Results for crystals of three elements: density, formation energy and volume per atom

Using the unnamed code at the HSE06+D3(BJ) level, the density, formation energy and volume per atom were computed for 12 crystals of three elements, and the table below reports them. Unlike the other columns, the mean atomic mass comes from the formula of each crystal rather than from the calculations.

| crystal | structure | density (g/cm³) | formation energy (eV/atom) | volume per atom (Å³) | mean atomic mass (u) |
|---|---|---|---|---|---|
| Ga4SeS3 | Cm | 4.38 | -0.7966 | 21.5 | 57 |
| SiGe3S8 | I-42m | 3.30 | -0.5721 | 21.1 | 42 |
| HfTiS6 | Pm | 4.71 | -1.3914 | 18.5 | 52 |
| SiGeS4 | I4_1/a | 3.06 | -0.6557 | 20.7 | 38 |
| Se3C4N5 | P-1 | 3.42 | 0.5390 | 14.4 | 30 |
| Te3C4N5 | P-1 | 4.43 | 0.6378 | 15.7 | 42 |
| NbSO | Pm | 4.92 | -1.7078 | 15.8 | 47 |
| ZrTiS6 | Pm | 3.70 | -1.4060 | 18.6 | 41 |
| H3C4S | P2_1/c | 1.50 | 0.0395 | 11.5 | 10 |
| ZrHf3S8 | P-3m1 | 5.75 | -1.8775 | 21.3 | 74 |
| Si3GeS8 | I-42m | 2.81 | -0.7314 | 20.4 | 34 |
| Ga2SeS | Cm | 4.68 | -0.7532 | 22.2 | 63 |

Across the table, crystals with a higher mean atomic mass mostly have a larger volume per atom as well, although the link is not strict. The tendency does not hold for NbSO and SiGeS4. Here the crystal with the higher mean atomic mass is NbSO (47 u against 38 u), but the volume per atom of NbSO (15.8 Å³) is smaller than that of SiGeS4 (20.7 Å³). The tendency is broken by Te3C4N5 and Si3GeS8 as well, since Te3C4N5 has the higher mean atomic mass (42 u against 34 u) while its volume per atom, 15.7 Å³, is smaller than the 20.4 Å³ of Si3GeS8. Of the crystals in the table, Ga2SeS has the largest volume per atom, at 22.2 Å³, and H3C4S the smallest volume per atom, at 11.5 Å³.